Calculated elastic constant C11 and electron mean free path at 300 K of crystals of space group P4/mmm

Below are the elastic constant C11 and electron mean free path at 300 K of 8 crystals of space group P4/mmm. The values are results of PBEsol calculations carried out with the unnamed plane-wave code.

<table>
<tr><th>crystal</th><th>C11 (GPa)</th><th>electron mean free path at 300 K (nm)</th></tr>
<tr><td>ZrTaGe2</td><td>218.53</td><td>3.2</td></tr>
<tr><td>Al5RhMo2</td><td>222.24</td><td>2.4</td></tr>
<tr><td>Ta2Al5Rh</td><td>229.66</td><td>3.2</td></tr>
<tr><td>TiAl5Ir</td><td>233.07</td><td>7.2</td></tr>
<tr><td>V3Mo</td><td>261.55</td><td>2.8</td></tr>
<tr><td>Al3PtRu2</td><td>319.57</td><td>15.5</td></tr>
<tr><td>TaCo2Rh</td><td>430.15</td><td>10.4</td></tr>
<tr><td>TaW2Mo3</td><td>509.33</td><td>19.1</td></tr>
</table>

The highest elastic constant C11 in the table is that of TaW2Mo3, 509.33 GPa, and the lowest is that of ZrTaGe2, 218.53 GPa. There is a tendency for the electron mean free path at 300 K to be longer in crystals whose elastic constant C11 is higher. The trend is broken by V3Mo and ZrTaGe2. With 261.55 GPa, V3Mo has a higher elastic constant C11 than ZrTaGe2 with 218.53 GPa, but the electron mean free path at 300 K of V3Mo (2.8 nm) is shorter than that of ZrTaGe2 (3.2 nm). Separating the 4 crystals that contain aluminium from the others gives mean elastic constants C11 of 251.13 GPa and 354.89 GPa, respectively.